### Calculated surface energy, mean nearest-neighbour distance and band gap of films that contain lithium

The table collects PBEsol results from GPAW 26.7.0 for the surface energy, mean nearest-neighbour distance and band gap of 10 films that contain lithium.

```
crystal	crystal structure	film	surface energy (J/m²)	mean nearest-neighbour distance (Å)	band gap (eV)
LiAlS2(11-20)	R3m	7.5 Å	0.380	2.223	2.489
LiBeAs(100)	P4/nmm	7.5 Å	0.708	2.347	1.244
Li3P(10-10)	P6_3/mmc	14.6 Å	1.510	2.382	0.295
LiInAsCl(11-20)	R3m	8.4 Å	0.417	2.456	1.575
Li2AuP(0001)	P6_3/mmc	11.6 Å	0.447	2.516	0.000
Li3Ag2(110)	P4/mmm	6.7 Å	0.716	2.661	0.000
Na2Li2TeSe(11-20)	R3m	4.7 Å	0.248	2.676	2.385
LiCd(111)	Fd-3m	7.6 Å	1.218	2.792	0.000
Li3Cd(110)	Fm-3m	13.9 Å	0.655	2.795	0.000
LiMgSn(110)	half-Heusler	4.5 Å	0.540	2.836	0.000
```

Although the mean nearest-neighbour distance of Li3Ag2(110) (2.661 Å) is close to that of Na2Li2TeSe(11-20) (2.676 Å), the two differ clearly in band gap, with 0.000 eV and 2.385 eV. The band gap mostly decreases as the mean nearest-neighbour distance increases: a larger mean nearest-neighbour distance usually comes with a smaller band gap. Na2Li2TeSe(11-20) departs from this trend: its mean nearest-neighbour distance is larger than that of Li3P(10-10) (2.676 Å against 2.382 Å), yet its band gap is larger (2.385 eV against 0.295 eV).